# Crystals that contain antimony: entropy at 298 K and estimated Vickers hardness

The table lists the entropy at 298 K and estimated Vickers hardness of 8 crystals that contain antimony. All values were calculated with PET-OMAD-S in UPET.

| crystal | entropy at 298 K (J/(K·mol of atoms)) | estimated Vickers hardness (GPa) |
|---|---|---|
| AlGa2SbP2 (P3m1) | 29.4 | 5.4 |
| Al4SbAs3 (P-43m) | 29.4 | 5.2 |
| Al2SbP (R3m) | 27.5 | 4.6 |
| Al3GaSb4 (I-42m) | 34.5 | 4.3 |
| Al3GaSb4 (P-4m2) | 34.4 | 4.3 |
| AlGa3Sb4 (R3m) | 37.4 | 4.1 |
| In3BSb4 (P-43m) | 39.4 | 3.4 |
| GaIn2Sb3 (I-4m2) | 42.8 | 3.3 |

- Of all entries, GaIn2Sb3 has the highest entropy at 298 K: 42.8 J/(K·mol of atoms). At the other end is Al2SbP, with 27.5 J/(K·mol of atoms).
- The entropy at 298 K and the estimated Vickers hardness tend to move in opposite directions. A higher entropy at 298 K usually comes with a lower estimated Vickers hardness.
- An exception: AlGa2SbP2 has a higher entropy at 298 K than Al2SbP (29.4 J/(K·mol of atoms) against 27.5 J/(K·mol of atoms)). Its estimated Vickers hardness is higher all the same (5.4 GPa against 4.6 GPa).